Results for crystals that contain silver: volume per atom, net spin moment per atom and formation energy

My calculations with PBE+U in VASP 6.6.1 gave the volume per atom, net spin moment per atom and formation energy of the 14 crystals that contain silver shown in the table. Unlike the other columns, the mean atomic mass comes from the formula and not from the calculations.

| crystal | structure | volume per atom (Å³) | net moment per atom (μB) | mean atomic mass (u) | formation energy (eV/atom) |
|---|---|---|---|---|---|
| Gd3Cd6Ag2 | Im-3m | 24.2 | 2.171 | 123.81 | -0.192 |
| GdAg12Rh | Fm-3c | 19.7 | 0.525 | 111.04 | 0.043 |
| MnTlAgO3 | Pnma | 17.8 | 0.500 | 69.20 | -1.125 |
| CsNiAgO2 | Cccm | 17.7 | 0.000 | 66.29 | -0.778 |
| CoAgAs2O7 | P2_1 | 14.4 | 0.182 | 38.97 | -1.373 |
| MnAg2SiO4 | Pmn2_1 | 14.0 | 0.625 | 45.34 | -1.819 |
| Y4NiAgO8 | Cmmm | 13.2 | 0.073 | 46.44 | -2.699 |
| NiCu2AgF7 | P-1 | 12.9 | 0.091 | 38.79 | -1.858 |
| Mn2Cu3AgF12 | Cmmm | 12.9 | 0.333 | 35.35 | -2.146 |
| MnAgW2O8 | C2/c | 12.5 | 0.334 | 54.87 | -1.896 |
| NiAgW2O8 | C2/c | 12.1 | 0.178 | 55.19 | -1.721 |
| Li2VAgO3 | P4_2/mnm | 11.6 | 0.200 | 31.53 | -1.713 |
| V2MnAgO6 | Cmcm | 10.7 | 0.600 | 36.07 | -1.889 |
| V4Co3AgO12 | C2/m | 10.3 | 0.100 | 34.02 | -1.873 |

I found the highest formation energy for GdAg12Rh, at 0.043 eV/atom, while the lowest belongs to Y4NiAgO8, at -2.699 eV/atom. There is a rough trend in the table. The crystals with a higher formation energy usually also have a larger volume per atom. An example that breaks the pattern is Li2VAgO3 compared with Y4NiAgO8. Its formation energy (-1.713 eV/atom) is higher than that of Y4NiAgO8 (-2.699 eV/atom), and still its volume per atom (11.6 Å³) is smaller than the 13.2 Å³ of Y4NiAgO8.